Below are calculated lattice parameter c and lattice parameter b for 6 crystals of space group F222 that contain molybdenum. The calculations used MACE-MPA-0 and ran in MACE 0.3.16. One column needs no calculation. The mean atomic mass comes straight from the formula.

| crystal | c (Å) | mean atomic mass (u) | b (Å) |
|---|---|---|---|
| HfMoSi4 | 8.841 | 64 | 8.327 |
| ZrMoSi4 | 8.878 | 50 | 8.334 |
| NbAl4Mo | 9.239 | 49 | 8.299 |
| VMoSi4 | 8.502 | 43 | 8.044 |
| TiMoSi4 | 8.623 | 43 | 8.158 |
| TiAl4Mo | 9.180 | 42 | 8.276 |

As a rule, the mean atomic mass goes up with the lattice parameter b. It is a tendency, not a law. Not every crystal fits. TiAl4Mo has a larger lattice parameter b than VMoSi4, 8.276 Å against 8.044 Å. Yet its mean atomic mass is lower, 42 u against 43 u. The series TiMoSi4 8.158 Å, ZrMoSi4 8.334 Å, HfMoSi4 8.327 Å swaps one element for the next one down its group. The lattice parameter b goes up at some steps and down at others.